This table gives the maximum atomic spin moment and density of 7 crystals of space group P-3m1. The figures were calculated, using PBEsol within Quantum ESPRESSO 7.5.

| crystal | max. spin moment of an atom (μB) | density (g/cm³) |
|---|---|---|
| Mn2NiO3 | 3.8 | 6.12 |
| CrCuTe2 | 3.1 | 7.49 |
| MnFe3Co2 | 2.6 | 8.59 |
| Zr3HfCr2N6 | 2.0 | 8.06 |
| V2Ge2Te5 | 2.0 | 6.59 |
| Co2NiRu3 | 1.1 | 11.07 |
| Ni2Pt | 0.8 | 14.10 |

The highest density in the table belongs to Ni2Pt, at 14.10 g/cm³, and the lowest to Mn2NiO3, at 6.12 g/cm³. As a general trend, a crystal with a larger maximum atomic spin moment tends to have a lower density.

Compare MnFe3Co2 with V2Ge2Te5. The maximum atomic spin moment is 2.6 μB for MnFe3Co2 and 2.0 μB for V2Ge2Te5, so MnFe3Co2 has the larger maximum atomic spin moment, but its density is higher: 8.59 g/cm³ against 6.59 g/cm³. The 3 crystals that contain nickel have a mean density of 10.43 g/cm³, the others a mean of 7.68 g/cm³.